Given below are surface energy and mean nearest-neighbour distance of 7 films with (111) faces that contain copper, as calculated with MEAM using LAMMPS.

| crystal | crystal structure | film | surface energy (J/m²) | mean nearest-neighbour distance (Å) |
|---|---|---|---|---|
| Cu3Pt(111) | Cu3Au type | 8.6 Å | 1.37 | 2.56 |
| Cu3Pd(111) | Cu3Au type | 6.4 Å | 1.30 | 2.52 |
| Ni3Cu(111) | Cu3Au type | 8.1 Å | 1.45 | 2.47 |
| Cu(111) | fcc | 4.2 Å | 1.15 | 2.47 |
| CoCu3(111) | Cu3Au type | 4.1 Å | 1.27 | 2.46 |
| NiCu3(111) | Cu3Au type | 4.1 Å | 1.23 | 2.45 |
| NiCu2(111) | fluorite | 6.3 Å | 1.01 | 2.33 |

The surface energy ranges from 1.01 J/m² for NiCu2(111) to 1.45 J/m² for Ni3Cu(111). A tendency is seen: as the mean nearest-neighbour distance rises, the surface energy mostly rises with it. The trend is not followed by Cu3Pd(111) and Ni3Cu(111). The mean nearest-neighbour distance of Cu3Pd(111) is larger (2.52 Å, against 2.47 Å for Ni3Cu(111)), while the surface energy of Cu3Pd(111), at 1.30 J/m², is lower than the 1.45 J/m² of Ni3Cu(111).